The table below lists the transverse speed of sound and maximum zone-centre phonon frequency without LO shift of 10 crystals that contain hafnium, calculated with r2SCAN in the unnamed plane-wave code.

```json
[
  {"crystal": "Sr2HfPbO6", "structure": "Fm-3m", "transverse speed of sound (km/s)": 3.3, "max. phonon at Γ, no LO shift (cm⁻¹)": 818.24},
  {"crystal": "ZrHf3O8", "structure": "P2/m", "transverse speed of sound (km/s)": 3.6, "max. phonon at Γ, no LO shift (cm⁻¹)": 795.86},
  {"crystal": "Hf2WCN2", "structure": "P3m1", "transverse speed of sound (km/s)": 3.6, "max. phonon at Γ, no LO shift (cm⁻¹)": 701.42},
  {"crystal": "MgHfN2", "structure": "P3m1", "transverse speed of sound (km/s)": 3.1, "max. phonon at Γ, no LO shift (cm⁻¹)": 692.08},
  {"crystal": "HfTiC2", "structure": "P4/mmm", "transverse speed of sound (km/s)": 4.6, "max. phonon at Γ, no LO shift (cm⁻¹)": 651.37},
  {"crystal": "HfTa2C3", "structure": "I4/mmm", "transverse speed of sound (km/s)": 4.0, "max. phonon at Γ, no LO shift (cm⁻¹)": 649.67},
  {"crystal": "Hf2NbCN2", "structure": "P-3m1", "transverse speed of sound (km/s)": 4.0, "max. phonon at Γ, no LO shift (cm⁻¹)": 647.96},
  {"crystal": "Zr3HfN4", "structure": "P-6m2", "transverse speed of sound (km/s)": 4.3, "max. phonon at Γ, no LO shift (cm⁻¹)": 633.62},
  {"crystal": "HfTiB2", "structure": "P4/mmm", "transverse speed of sound (km/s)": 3.3, "max. phonon at Γ, no LO shift (cm⁻¹)": 623.55},
  {"crystal": "ZrHfSiB", "structure": "P4/mmm", "transverse speed of sound (km/s)": 3.1, "max. phonon at Γ, no LO shift (cm⁻¹)": 441.51}
]
```

No clear connection between maximum zone-centre phonon frequency without LO shift and transverse speed of sound appears in these data. At 818.24 cm⁻¹, the maximum zone-centre phonon frequency without LO shift of Sr2HfPbO6 is the highest in the table, while ZrHfSiB has the lowest, 441.51 cm⁻¹. A close match in maximum zone-centre phonon frequency without LO shift does not mean a close match in transverse speed of sound: Zr3HfN4 and HfTiB2 have 633.62 cm⁻¹ and 623.55 cm⁻¹, but 4.3 km/s and 3.3 km/s.

Whether every crystal listed here can actually be made is not something these calculations reveal, and some are known only on paper.